Films with (110) faces that contain nitrogen: minimum direct gap, electron affinity and ionisation energy

The minimum direct gap, electron affinity and ionisation energy given here for 13 films with (110) faces that contain nitrogen are results of HSE06@PBE calculations carried out with GPAW. Structures relaxed beforehand with PBEsol were used.

| crystal | crystal structure | film | minimum direct gap (eV) | electron affinity (eV) | ionisation energy (eV) |
|---|---|---|---|---|---|
| In5P3N2(110) | – | 10 Å, N at the surface | 0.2 | 5.0 | 5.2 |
| NaSi2N3(110) | Cmc2_1 | 9.5 Å | 4.5 | 1.1 | 5.4 |
| YN(110) | rock salt | 6.9 Å | 1.9 | 1.6 | 3.5 |
| GaN(110) | zinc blende | 20.7 Å | 2.8 | 3.8 | 6.6 |
| Al5In2N7(110) | – | 11 Å, In at the surface | 1.4 | 3.9 | 5.3 |
| Mg2BeSi3N6(110) | – | 10 Å, Be at the surface | 4.3 | 3.0 | 7.2 |
| In2PN(110) | – | 8 Å, N at the surface | 0.3 | 5.1 | 5.4 |
| Mg2HgSi3N6(110) | – | 10 Å, Hg at the surface | 3.6 | 3.1 | 6.5 |
| BN(110) | zinc blende | 3.8 Å | 2.1 | 5.2 | 7.2 |
| Al3P2N(110) | – | 12 Å, N at the surface | 1.3 | 3.9 | 5.3 |
| MgSiN2(110) | I-42d | 4.9 Å | 3.5 | 2.7 | 5.9 |
| GaAlN2(110) | P4/mmm | 10.4 Å | 2.6 | 3.3 | 5.1 |
| Mg2Si3GeN6(110) | – | 10 Å, Ge at the surface | 3.6 | 2.9 | 6.0 |

Where the electron affinity is larger, the minimum direct gap is usually smaller. This does not hold for Mg2HgSi3N6(110) and YN(110). The electron affinity of Mg2HgSi3N6(110) is larger, 3.1 eV against 1.6 eV, while its minimum direct gap is larger, 3.6 eV against 1.9 eV. BN(110) and Al3P2N(110) also run counter to the tendency, since for BN(110) a larger electron affinity (5.2 eV vs. 3.9 eV for Al3P2N(110)) is accompanied by a larger minimum direct gap (2.1 eV vs. 1.3 eV for Al3P2N(110)). BN(110) has the largest electron affinity of the table, 5.2 eV, and NaSi2N3(110) the smallest, 1.1 eV.